**Table of ionisation energy, surface energy and minimum direct gap for films that contain scandium**

We use VASP to calculate, with PBEsol, the ionisation energy, surface energy and minimum direct gap of 17 films that contain scandium. The table collects the results.

\begin{tabular}{lrrrrr}
\hline
crystal & crystal structure & film & ionisation energy (eV) & surface energy (J/m²) & minimum direct gap (eV) \\
\hline
Sc3AlN4(100) & I4/mmm & 4.4 Å & 3.51 & 1.181 & 0.81 \\
Sc3Ga2N5(001) & C2/m & 19.7 Å & 5.28 & 1.911 & 1.13 \\
Sc4AlN5(110) & I4/m & 19.6 Å & 3.50 & 2.161 & 0.47 \\
ScAlO3(001) & Pnma & 7.4 Å & 6.53 & 1.789 & 3.72 \\
ScInCu2O4(010) & C2/m & 4.9 Å & 4.41 & 1.089 & 0.79 \\
Sc3InN4(11-20) & R-3m & 8.0 Å & 3.76 & 2.572 & 0.54 \\
YSc4N5(100) & I4/m & 14.4 Å & 3.50 & 1.699 & 0.53 \\
Li2ScInO4(100) & I-4m2 & 10.6 Å & 5.33 & 0.856 & 2.96 \\
NaScSi2O6(001) & C2/c & 7.7 Å & 5.60 & 1.341 & 1.91 \\
CuScO2(11-20) & P6\_3/mmc & 8.0 Å & 4.24 & 1.121 & 2.14 \\
Sc2O3(100) & C2/m & 22.6 Å & 6.55 & 1.036 & 3.75 \\
Y2ScInN4(11-20) & R3m & 5.0 Å & 3.58 & 2.418 & 0.61 \\
ScGaO3(10-10) & P6\_3/mmc & 11.4 Å & 4.91 & 0.863 & 1.89 \\
ScAlP2(11-20) & P3m1 & 8.0 Å & 5.06 & 0.799 & 1.39 \\
YSc3InN5(110) & I4mm & 4.6 Å & 3.30 & 1.071 & 0.83 \\
ScAl2GaO6(10-10) & P-3m1 & 10.9 Å & 6.10 & 1.265 & 2.43 \\
ScGaN2(11-20) & R-3m & 6.2 Å & 4.08 & 2.123 & 1.08 \\
\hline
\end{tabular}

Where the minimum direct gap is larger, the ionisation energy tends to be higher too. CuScO2(11-20) and Sc3Ga2N5(001) break the tendency. The minimum direct gap is larger for CuScO2(11-20) (2.14 eV, against 1.13 eV), while the ionisation energy is lower for CuScO2(11-20) (4.24 eV, against 5.28 eV). The trend fails for YSc3InN5(110) and Sc3InN4(11-20) too. Here YSc3InN5(110) carries the larger minimum direct gap (0.83 eV against 0.54 eV), while the ionisation energy of YSc3InN5(110), 3.30 eV, is lower than the 3.76 eV of Sc3InN4(11-20).